Crystals of the WC type: Drude plasma energy and basal-plane product of resistivity and mean free path

I ran PBEsol calculations in FLEUR MaX-R8.1 for 8 crystals of the WC type, and the table collects their Drude plasma energy and basal-plane product of resistivity and mean free path. The crystal structures were relaxed with PBE before these calculations. I took the mean atomic mass straight from the formula, not from the calculations.

```
crystal  mean atomic mass (u)  Drude plasma energy (eV)  basal-plane product of resistivity and mean free path (×10⁻¹⁶ Ω m²)
LiIr                      100                      6.97                                                                 5.36
IrRu                      147                      7.91                                                                 5.19
RuRe                      144                      7.42                                                                 6.26
AlAg                       67                      6.90                                                                12.19
NbP                        62                      2.17                                                                50.92
AlCu                       45                      6.30                                                                12.68
NbN                        53                      1.57                                                                55.08
LiPt                      101                      6.70                                                                 7.36
```

The highest Drude plasma energy in the table belongs to IrRu (7.91 eV), the lowest to NbN (1.57 eV). As a rule, the larger the basal-plane product of resistivity and mean free path, the lower the Drude plasma energy, although the trend is not strict. One case against the trend: for RuRe the basal-plane product of resistivity and mean free path is 6.26 ×10⁻¹⁶ Ω m² and the Drude plasma energy is 7.42 eV, for LiIr the basal-plane product of resistivity and mean free path is 5.36 ×10⁻¹⁶ Ω m² and the Drude plasma energy is 6.97 eV. The larger basal-plane product of resistivity and mean free path here comes with the higher Drude plasma energy.